### Calculated Poisson's ratio and volume per atom for crystals of space group R3 that contain oxygen

For 15 crystals of space group R3 that contain oxygen I calculated the Poisson's ratio and volume per atom with MACE-MPA-0, using MACE, and collected the results in the table below.

\begin{tabular}{lrr}
\hline
crystal & Poisson's ratio & volume per atom (Å³) \\
\hline
YAl2GaO6 & 0.298 & 10.32 \\
MgTi2CdO6 & 0.323 & 11.26 \\
LiAuIr2O6 & 0.377 & 11.05 \\
KLi2Ta2Nb2AgO12 & 0.302 & 12.50 \\
AlGaIn2O6 & 0.304 & 11.16 \\
LaYAl2O6 & 0.312 & 12.04 \\
NaLiGeTeO6 & 0.253 & 12.49 \\
LuGa3O6 & 0.326 & 10.84 \\
Y2ScInO6 & 0.309 & 13.69 \\
YAl2Ga5O12 & 0.312 & 10.22 \\
Ni2CuTeO6 & 0.404 & 10.82 \\
Li2ZrWO6 & 0.231 & 11.29 \\
KHgAs3O6 & 0.408 & 20.49 \\
ZnCuSn2O6 & 0.371 & 11.84 \\
K2BiSbO6 & 0.303 & 16.86 \\
\hline
\end{tabular}

If you sort by volume per atom, KHgAs3O6 comes out on top with 20.49 Å³ and YAl2Ga5O12 at the bottom with 10.22 Å³. Sorting by Poisson's ratio doesn't put the volume per atom values in any recognisable order for this table.